**Lattice parameter b and lattice parameter a of crystals of space group Fmmm that contain boron**

Listed are 6 crystals of space group Fmmm that contain boron and their lattice parameter b and lattice parameter a. The calculations used PBEsol and were carried out in GPAW.

```
crystal  b (Å)   a (Å)
NbReB    7.706  4.7930
CoPtB    7.248  4.6751
CoPdB    7.263  4.5496
CoNiB    6.950  4.1601
FeNiB    6.974  4.1497
FeCoB    6.967  4.1418
```

Crystals with a larger lattice parameter b tend to have a larger lattice parameter a as well. CoPdB and CoPtB go against this. Although CoPdB has the larger lattice parameter b of the two (7.263 Å and 7.248 Å), its lattice parameter a of 4.5496 Å is smaller than the 4.6751 Å of CoPtB. The lattice parameter a ranges from 4.1418 Å for FeCoB to 4.7930 Å for NbReB. Down the group, the lattice parameter a rises at each step: CoNiB 4.1601 Å, CoPdB 4.5496 Å, CoPtB 4.6751 Å.